## Crystals that contain zirconium, calculated mean nearest-neighbour distance and density

The table lists mean nearest-neighbour distance and density for 12 crystals that contain zirconium, calculated with PET-OMat-S in UPET. Unlike the other columns, the mean atomic mass comes from the formula alone.

<table>
<tr><th>crystal</th><th>structure</th><th>mean nearest-neighbour distance (Å)</th><th>mean atomic mass (u)</th><th>density (g/cm³)</th></tr>
<tr><td>ZrS</td><td>wurtzite</td><td>2.4901</td><td>62</td><td>4.712</td></tr>
<tr><td>ZrCS</td><td>C2/m</td><td>1.9167</td><td>45</td><td>4.976</td></tr>
<tr><td>Zr3HfSi6Ge2</td><td>C2</td><td>2.6764</td><td>64</td><td>6.221</td></tr>
<tr><td>Sr2ZrSnO6</td><td>P4/m</td><td>2.1988</td><td>48</td><td>5.699</td></tr>
<tr><td>ZrC</td><td>P6_3/mmc</td><td>2.2472</td><td>52</td><td>5.555</td></tr>
<tr><td>ZrHf2TiO8</td><td>P2</td><td>2.0189</td><td>52</td><td>6.326</td></tr>
<tr><td>ZrHf3S8</td><td>P2/m</td><td>2.5193</td><td>74</td><td>5.455</td></tr>
<tr><td>ZrNbCrN3</td><td>Imm2</td><td>2.1433</td><td>46</td><td>7.137</td></tr>
<tr><td>Zr5HfCN5</td><td>P3m1</td><td>2.2955</td><td>60</td><td>8.117</td></tr>
<tr><td>ZrTi2NbB8</td><td>Cmmm</td><td>1.9803</td><td>31</td><td>5.505</td></tr>
<tr><td>ZrNb5N6</td><td>R32</td><td>2.2193</td><td>53</td><td>7.973</td></tr>
<tr><td>Zr2Zn</td><td>I4/mmm</td><td>2.9341</td><td>83</td><td>6.686</td></tr>
</table>

The largest mean nearest-neighbour distance is found for Zr2Zn and the smallest mean nearest-neighbour distance for ZrCS, at 2.9341 Å and 1.9167 Å. Where the mean atomic mass is higher, the mean nearest-neighbour distance is mostly larger as well. The trend does not hold for ZrHf2TiO8 and Sr2ZrSnO6. With 52 u against 48 u, the mean atomic mass of ZrHf2TiO8 is higher, while its mean nearest-neighbour distance, 2.0189 Å against 2.1988 Å, is smaller.